## Crystals of three elements: calculated band gaps

Listed below are 8 crystals of three elements together with their band gaps, as calculated with LAK in VASP. Before these calculations, all structures were relaxed with PBE. The mean atomic mass column needs no calculation, since it is fixed by the formula of each crystal.

```
crystal	mean atomic mass (u)	band gap (eV)
MgSiN2 (P3m1)	20.10	2.244
SiGe3O8 (C2)	31.16	4.274
Te2SeO9 (P-3m1)	39.85	0.000
Al2Co2Ag (I4/mmm)	55.94	0.000
FeCoNi2 (F-43m)	58.04	0.000
LaFeS3 (R3m)	58.19	0.501
SrHfO3 (I4/mcm)	62.82	4.814
In3Au5Se4 (C2/m)	137.10	0.000
```

Knowing the mean atomic mass of a crystal here tells us little about its band gap, since the two do not appear to be related in any clear way. If we separate out the 3 crystals that contain oxygen, their mean band gap comes to 3.029 eV, while the rest average 0.549 eV.